Calculations with PET-OMat-S in UPET 0.3.1 gave the distance to the site's neighbours, change in volume per atom and substitution energy shown here. The set covers 16 hafnium-doped crystals.

| crystal | crystal structure | defect | mean distance to neighbours (Å) | change in volume (%) | substitution energy (eV) |
|---|---|---|---|---|---|
| InN | wurtzite | Hf-doped, cell of 36 atoms | 2.079 | -0.143 | -3.7 |
| Ba2LaRuO6 | R-3 | Hf-doped, cell of 40 atoms | 2.145 | -3.119 | -1.0 |
| TaNbN2 | Cm | Hf-doped, cell of 24 atoms | 2.261 | 0.487 | -0.9 |
| Ta3CN2 | Amm2 | Hf-doped, cell of 36 atoms | 2.229 | 0.626 | -0.6 |
| TaNb2P3 | P-6m2 | Hf-doped, cell of 24 atoms | 2.601 | 0.893 | -0.4 |
| ZrO2 | P4_2/nmc | Hf-doped, cell of 24 atoms | 2.061 | -0.348 | -0.3 |
| ZrNbO4 | P-4m2 | Hf-doped, cell of 24 atoms | 2.073 | -0.333 | -0.3 |
| Ta2O5 | Cmmm | Hf-doped, cell of 28 atoms | 2.075 | 1.204 | -0.2 |
| ZrNi5 | F-43m | Hf-doped, cell of 24 atoms | 2.791 | -0.341 | -0.1 |
| TiTa2NbC4 | R3m | Hf-doped, cell of 32 atoms | 2.259 | 1.294 | -0.1 |
| ZrNb2CN2 | Immm | Hf-doped, cell of 30 atoms | 2.245 | -0.215 | -0.1 |
| ZrMoN2 | P-6m2 | Hf-doped, cell of 36 atoms | 2.268 | -0.222 | 0.0 |
| Sc5In2N7 | C2/m | Hf-doped, cell of 28 atoms | 2.225 | 0.240 | 0.1 |
| Ti4Nb3Al9 | P4/mmm | Hf-doped, cell of 32 atoms | 2.904 | 1.113 | 0.3 |
| TiTaW2Mo4 | R-3m | Hf-doped, cell of 32 atoms | 2.788 | 0.813 | 0.4 |
| YRu2Si2 | I4/mmm | Hf-doped, cell of 25 atoms | 3.196 | -1.593 | 1.1 |

Top of the range in change in volume per atom: Hf-doped TiTa2NbC4, 1.294 %. Bottom: Hf-doped Ba2LaRuO6, -3.119 %. Sorting by change in volume per atom does not sort the distance to the site's neighbours in any clear way. Among the 6 crystals that contain tantalum, the mean change in volume per atom is 0.886 %. Among the others it is -0.496 %. Neutral defects only. The reference for exchanged atoms is the pure elements.